**Calculated outward shift of the neighbours, maximum shift of a host atom and defect formation energy of point defects in crystals that contain sulfur**

For 12 point defects in crystals that contain sulfur, outward shift of the neighbours, maximum shift of a host atom and defect formation energy were computed at the PET-MAD-S 1.6 level using UPET 0.3.1 and are summarized in the table.

```
crystal,crystal structure,defect,mean outward shift of neighbours (Å),max. shift of a host atom (Å),defect formation energy (eV)
ZnS,zinc blende,"S-on-Zn antisite, cell of 32 atoms",0.13,0.15,6.723
PtSiS,P2_13,"Pt vacancy, cell of 23 atoms",0.17,0.38,4.906
Zn3CdSeS3,P3m1,"Zn vacancy (next to 4 S), +3% biaxial strain in the (0001) plane, cell of 31 atoms",0.01,0.20,4.409
TaSnS2,P6_3/mmc,"S vacancy, cell of 31 atoms",-0.02,0.06,4.102
Cd2SeS,P-4m2,"S vacancy, cell of 31 atoms",-0.28,0.64,3.069
HfMoPb2S4,P-6m2,"Mo vacancy, cell of 31 atoms",-0.02,0.62,2.943
CuAsS,Pnma,"S-on-Cu antisite, cell of 24 atoms",0.19,0.57,2.248
Cd4Te2SeS,Pm,"Te vacancy (site 1 of 2), cell of 31 atoms",-0.32,0.87,2.037
Cu6Hg3As4S12,R3,"As vacancy (site 2 of 2), cell of 24 atoms",-0.04,0.21,1.652
In2S3,R-3c,"S vacancy, cell of 29 atoms",-0.20,0.65,1.221
LiTiS2,P-3m1,"Li-on-Ti antisite, cell of 36 atoms",0.04,0.09,1.096
NbSF2,P4/mmm,"Nb vacancy, cell of 31 atoms",0.28,2.25,0.895
```

Outward shift of the neighbours varies independently of maximum shift of a host atom across the listed crystals, as far as the table shows. The largest outward shift of the neighbours is found for the Nb vacancy in NbSF2, the smallest outward shift of the neighbours for the Te vacancy in Cd4Te2SeS.

The defects considered carry no charge, and the elemental phases serve as the source and sink of exchanged atoms.